**Calculated minimum direct gap and ionisation energy for films with (0001) faces**

The table below lists 12 films with (0001) faces with their minimum direct gap and ionisation energy. All of these values come from PBE calculations run in VASP 6.6.1.

\begin{tabular}{lrrrr}
\hline
crystal & crystal structure & film & minimum direct gap (eV) & ionisation energy (eV) \\
\hline
Al2O3(0001) & R-3c & 6.6 Å & 4.88 & 6.8 \\
SiO2(0001) & P3\_121 & 5.5 Å & 3.49 & 8.3 \\
TiZnO3(0001) & R-3 & 4.7 Å & 3.12 & 6.0 \\
MgSnO3(0001) & R-3 & 19.0 Å & 2.79 & 6.1 \\
YIn3O6(0001) & – & 10 Å, Y at the surface & 1.97 & 3.7 \\
GaIn3O6(0001) & – & 10 Å, Ga at the surface & 1.64 & 7.0 \\
SrCd2P2(0001) & P-3m1 & 14.6 Å & 0.70 & 4.2 \\
Na3Sb(0001) & P6\_3/mmc & 14.3 Å & 0.51 & 2.8 \\
Sn(0001) & P6\_3/mmc & 3.9 Å, H-capped & 0.49 & 5.0 \\
Rh2O3(0001) & R-3c & 14.0 Å & 0.46 & 5.0 \\
K3P(0001) & P6\_3/mmc & 5.1 Å & 0.36 & 2.1 \\
Ti3Se4(0001) & P6\_3/m & 5.3 Å & 0.19 & 4.5 \\
\hline
\end{tabular}

As a rough pattern, crystals with a higher ionisation energy also tend to have a larger minimum direct gap, though not every pair follows it. Not every pair fits. For Sn(0001) the ionisation energy is 5.0 eV and for YIn3O6(0001) it is 3.7 eV, so Sn(0001) is ahead there. Its minimum direct gap, however, is smaller: 0.49 eV for Sn(0001), 1.97 eV for YIn3O6(0001).

If we split the table, the 7 crystals that contain oxygen average 2.62 eV in minimum direct gap, and the others average 0.45 eV. If you scan the minimum direct gap column, the top value belongs to Al2O3(0001) with 4.88 eV and the bottom value to Ti3Se4(0001) with 0.19 eV.